# Crystals of space group Pmmn that contain arsenic: formation energy and lattice parameter a

Calculations with PBE in VASP 6.6.1 gave formation energy and lattice parameter a for 9 crystals of space group Pmmn that contain arsenic, as tabulated below. The mean atomic mass needs no calculation. It is fixed by the formula.

| crystal | mean atomic mass (u) | formation energy (eV/atom) | a (Å) |
|---|---|---|---|
| Al2AsP | 40.0 | −0.27 | 3.636 |
| DyMn8As2P3 | 60.3 | −0.50 | 3.526 |
| SrCo2AsP | 62.3 | −0.73 | 3.868 |
| Ni2GeAs | 66.2 | −0.28 | 3.671 |
| DyV8As5 | 67.5 | −0.46 | 3.339 |
| DyNi8As5 | 71.9 | −0.38 | 3.696 |
| ErFe2Co6As5 | 71.9 | −0.33 | 3.677 |
| TbCr2As2 | 82.6 | −0.35 | 4.173 |
| TaAsP | 95.6 | −0.35 | 3.330 |

No clear link between formation energy and lattice parameter a appears in these data. Formation energy is highest for Al2AsP (−0.27 eV/atom) and lowest for SrCo2AsP (−0.73 eV/atom).